# Crystals of space group F-43m that contain germanium: band gap and maximum zone-centre phonon frequency without LO shift

Calculations with PBEsol in VASP gave the band gap and maximum zone-centre phonon frequency without LO shift of the 13 crystals of space group F-43m that contain germanium listed here. The mean atomic mass came from the formula alone and needed no calculation. The calculations did not settle whether each of these crystals can be made. Some of them exist only on paper.

| crystal | mean atomic mass (u) | band gap (eV) | max. phonon at Γ, no LO shift (cm⁻¹) |
|---|---|---|---|
| CsRbGeI6 | 117 | 0.00 | 159.8 |
| Na2ZnGe | 46 | 0.00 | 214.4 |
| MnNiPtGe | 95 | 0.00 | 220.2 |
| ZnCoRuGe | 75 | 0.00 | 242.9 |
| MnCoRhGe | 72 | 0.00 | 256.5 |
| TiMnRhGe | 70 | 0.16 | 261.7 |
| Fe2CoGe | 61 | 0.00 | 265.2 |
| Li2ZnGe | 38 | 0.00 | 376.0 |
| LiTlGeF6 | 44 | 4.35 | 571.3 |
| TlAgGeF6 | 55 | 2.86 | 571.4 |
| CsNaGeF6 | 38 | 5.84 | 573.7 |
| Hf5GeN8 | 77 | 0.76 | 820.4 |
| GeSnO4 | 43 | 2.04 | 1015.7 |

The maximum zone-centre phonon frequency without LO shift ranged from 159.8 cm⁻¹ for CsRbGeI6 to 1015.7 cm⁻¹ for GeSnO4. Crystals with a higher maximum zone-centre phonon frequency without LO shift tended to have a larger band gap as well. Not every crystal followed this tendency. Hf5GeN8, with a maximum zone-centre phonon frequency without LO shift of 820.4 cm⁻¹, had a higher maximum zone-centre phonon frequency without LO shift than LiTlGeF6 (571.3 cm⁻¹), yet its band gap of 0.76 eV was smaller than the 4.35 eV of LiTlGeF6. Divided into the 3 crystals that contain manganese and the remaining ones, the table gave mean values of maximum zone-centre phonon frequency without LO shift of 246.1 cm⁻¹ and 481.1 cm⁻¹. The maximum zone-centre phonon frequency without LO shift was almost equal for TlAgGeF6 (571.4 cm⁻¹) and CsNaGeF6 (573.7 cm⁻¹), whereas the band gap was distinctly different (2.86 eV and 5.84 eV).